Table of bulk modulus and elastic constant C13 for crystals that contain platinum

The following table holds the bulk modulus and elastic constant C13 of 11 crystals that contain platinum. The values come from calculations in LAMMPS with EAM. The mean atomic mass requires no calculation. It is fixed by the formula.

```
crystal,structure,bulk modulus (GPa),mean atomic mass (u),C13 (GPa)
Pd2Pt7,P-31m,281,175.4,227
PdPt4,R-3m,275,177.3,221
AlCuPt6,P4/mmm,253,157.6,221
FeCoPt2,I-4m2,230,126.2,211
CoNiPdPt,P4mm,196,104.8,174
Co9Ni2Pt,P4/mmm,180,70.2,160
Co3Ni4Pd8Pt,R3m,184,91.1,129
Co2Ni2Pt,R3m,180,86.1,120
NiCu2Pt,R3m,142,95.2,90
Al2Ni5Pt,R-3m,142,67.8,84
Ag5Pt,P-3m1,118,122.4,78
```

In the table, the bulk modulus of Pd2Pt7 (281 GPa) is the highest, and that of Ag5Pt (118 GPa) the lowest. The bulk modulus and the elastic constant C13 tend to rise together: where the bulk modulus is higher, the elastic constant C13 is mostly higher as well. Compared with Co9Ni2Pt, Co3Ni4Pd8Pt has a higher bulk modulus (184 GPa against 180 GPa) but an elastic constant C13 that is lower (129 GPa against 160 GPa). This pair runs against the tendency. A mean bulk modulus of 171 GPa is found for the 6 crystals that contain nickel, compared with 231 GPa for the rest.